# Computed surface energy, band gap and work function for a set of films with (100) faces that contain oxygen

The table below lists the surface energy, band gap and work function of 10 films with (100) faces that contain oxygen, all calculated with PBEsol in Quantum ESPRESSO.

| crystal | crystal structure | film | surface energy (J/m²) | band gap (eV) | work function (eV) |
|---|---|---|---|---|---|
| SbO2(100) | C2/c | 8.7 Å | 1.197 | 0.000 | 6.95 |
| TiWO4(100) | Pmma | 7.9 Å | 1.062 | 0.000 | 4.52 |
| Ti2CO2(100) | I-4m2 | 4.9 Å | 1.327 | 0.000 | 4.36 |
| RuWO4(100) | Cmmm | 13.5 Å | 1.427 | 0.000 | 5.68 |
| TaWO4(100) | Cmmm | 10.5 Å | 1.584 | 0.000 | 4.30 |
| NbWO4(100) | P-42_1m | 9.9 Å | 1.280 | 0.000 | 5.07 |
| CuSnO2(100) | P4/nmm | 3.8 Å | 0.409 | 0.000 | 4.44 |
| RuO2(100) | P4_2/mnm | 4.5 Å | 1.700 | 0.000 | 5.40 |
| MoO2(100) | rutile | 6.9 Å | 1.307 | 0.000 | 4.53 |
| WSnO4(100) | Cmmm | 10.2 Å | 1.121 | 0.000 | 5.15 |

No clear link between work function and surface energy emerges from these rows. The work function of Ti2CO2(100) is 4.36 eV, almost that of CuSnO2(100), 4.44 eV. Their surface energies, 1.327 J/m² and 0.409 J/m², are clearly apart. The highest surface energy in the table belongs to RuO2(100), at 1.700 J/m², and the lowest surface energy to CuSnO2(100), at 0.409 J/m².